A table of effective electron mass and band gap for crystals of space group R3

The table below lists the effective electron mass and band gap of 9 crystals of space group R3, all calculated with optB86b-vdW in VASP 6.6.1. The geometries come from an earlier relaxation with PBE.

| crystal | electron mass (mₑ) | band gap (eV) |
|---|---|---|
| AlBi3O6 | 1.46 | 2.33 |
| Mg2ZrTiS6 | 1.39 | 1.07 |
| Li2HfWSe6 | 0.81 | 0.33 |
| Li2TaNbS6 | 0.55 | 0.84 |
| HfZn2SiO6 | 0.35 | 3.28 |
| HfZn2GeO6 | 0.30 | 2.83 |
| HfZn2PbO6 | 0.27 | 1.45 |
| ScIn3O6 | 0.26 | 2.03 |
| AlIn3O6 | 0.20 | 1.63 |

Knowing the band gap of a crystal in this set tells you little about its effective electron mass. On average, the band gap is 2.26 eV for the 6 crystals that contain oxygen, and 0.75 eV for the others. Of all entries, HfZn2SiO6 has the largest band gap at 3.28 eV, and Li2HfWSe6 has the smallest band gap at 0.33 eV.